### Mean nearest-neighbour distance and formation energy across crystals that contain cadmium

For 8 crystals that contain cadmium, we calculated the mean nearest-neighbour distance and formation energy. The calculations used PBE and were carried out in VASP. The mean atomic mass comes from the formula alone, not from the calculations.

```
crystal             mean nearest-neighbour distance (Å)  formation energy (eV/atom)  mean atomic mass (u)
In2CdSiO6 (P4/mmm)                               2.0278                       -0.95                    47
Cd2SnO4 (Pbam)                                   2.1620                       -1.32                    58
MgZn2Cd2Se5 (C2/m)                               2.6926                       -0.57                    77
MgCd3 (Cu3Au type)                               3.1507                       -0.06                    90
Lu2ScCd9 (P-3m1)                                 3.1671                       -0.19                   117
HgCdSe2 (Pmn2_1)                                 2.6954                       -0.41                   118
Cd5PbTe6 (C2/m)                                  3.0046                       -0.30                   128
CdHg3Te3Se (Cm)                                  2.8018                       -0.24                   147
```

There is a clear tendency here. The mean nearest-neighbour distance is usually larger when the formation energy is higher. The tendency does not hold for In2CdSiO6 and Cd2SnO4. Of the two, In2CdSiO6 has the higher formation energy, at -0.95 eV/atom compared with -1.32 eV/atom. But its mean nearest-neighbour distance of 2.0278 Å is smaller than the 2.1620 Å of Cd2SnO4. The mean nearest-neighbour distance is largest for Lu2ScCd9 (3.1671 Å) and smallest for In2CdSiO6 (2.0278 Å).